Calculated with LAK in VASP 6.6.1, the net spin moments per atom of 17 crystals that contain iron are collected in the table below. Structures come from a prior relaxation with PBEsol. The mean atomic mass comes from the chemical formula, not from the calculations.

| crystal | structure | mean atomic mass (u) | net moment per atom (μB) |
|---|---|---|---|
| FeCoNiW | Cmme | 89.33 | 0.648 |
| FeTe | zinc blende | 91.72 | 1.861 |
| Fe3Co4Ni5 | P4/mmm | 58.06 | 1.632 |
| Fe2Pt | P-3m1 | 102.26 | 2.107 |
| FeCoB | Cm | 41.86 | 1.276 |
| GeFe2O4 | spinel | 35.47 | 1.143 |
| Fe2MoB4 | Immm | 35.84 | 0.421 |
| FeBiI | Pmn2_1 | 130.58 | 0.656 |
| FeNi9Pt2 | P4/mmm | 81.19 | 0.911 |
| AlFePtRh | Pmmm | 95.20 | 1.010 |
| Fe3Co3Ni2 | P2/m | 57.72 | 1.922 |
| FeCo2Pd5 | Pm | 88.23 | 1.086 |
| Fe2B | I4/mcm | 40.83 | 1.562 |
| Fe6SiGe2Sn3 | P3m1 | 72.05 | 1.153 |
| Fe2Ni3Pd3 | Pm | 75.88 | 1.162 |
| FePt | CsCl type | 125.46 | 1.844 |
| MnFe3Co2Pt2 | Amm2 | 91.31 | 2.125 |

Of all entries, MnFe3Co2Pt2 reaches the largest net spin moment per atom (2.125 μB) and Fe2MoB4 the smallest (0.421 μB). No clear link between the net spin moment per atom and the mean atomic mass appears in these data. The net spin moment per atom barely differs between GeFe2O4 (1.143 μB) and Fe2Ni3Pd3 (1.162 μB), while the mean atomic mass does: 35.47 u against 75.88 u.